Computed longitudinal speed of sound and Debye temperature in a set of crystals that contain cadmium

This table holds calculated longitudinal speed of sound and Debye temperature for 18 crystals that contain cadmium. The method was PBEsol, and the unnamed program.

```
crystal,structure,longitudinal speed of sound (km/s),elastic Debye temperature (K)
Zn2CdHgS4,P3m1,4.24,245.94
CdAg2GeSe2S2,Fmm2,3.90,201.34
LaCd,CsCl type,3.20,172.63
AlGa2Cd3Bi3Te3,Cm,3.20,175.01
Mg2ZnCdTe4,P3m1,3.49,176.79
AlGa2Cd3Sb3Te3,Cm,3.67,206.92
NaCdP,P6_3mc,3.86,240.86
MgCdO2,R-3m,6.21,497.73
Mg2Cd2TeS3,R3m,4.29,228.77
BeCd5Te4Se2,P3m1,3.42,177.34
ThCd3,P6_3/mmc,3.25,164.54
MgZnCdO3,P3m1,5.43,327.02
LiCd3,Cu3Au type,3.11,187.94
Mg3ZnCd2Se3S3,P31m,4.47,243.54
CaCdSi2O6,C2/c,5.97,445.71
ZnCd5Se3S3,P3m1,3.95,210.55
GaCdSbSe,R3m,3.84,223.03
CdCu2SiSe4,Ama2,4.00,220.09
```

A higher Debye temperature mostly goes together with a higher longitudinal speed of sound in this table. One departure from this concerns NaCdP and CdCu2SiSe4. Although the Debye temperature of NaCdP is higher, at 240.86 K against 220.09 K, its longitudinal speed of sound is lower, at 3.86 km/s against 4.00 km/s. LiCd3 and ThCd3 form a further pair that does not follow the tendency. For LiCd3 the Debye temperature is 187.94 K and for ThCd3 it is 164.54 K, so the Debye temperature of LiCd3 is higher. The longitudinal speed of sound of LiCd3, 3.11 km/s, is still lower than that of ThCd3, 3.25 km/s. Of all entries, MgCdO2 has the highest longitudinal speed of sound (6.21 km/s) and LiCd3 the lowest (3.11 km/s).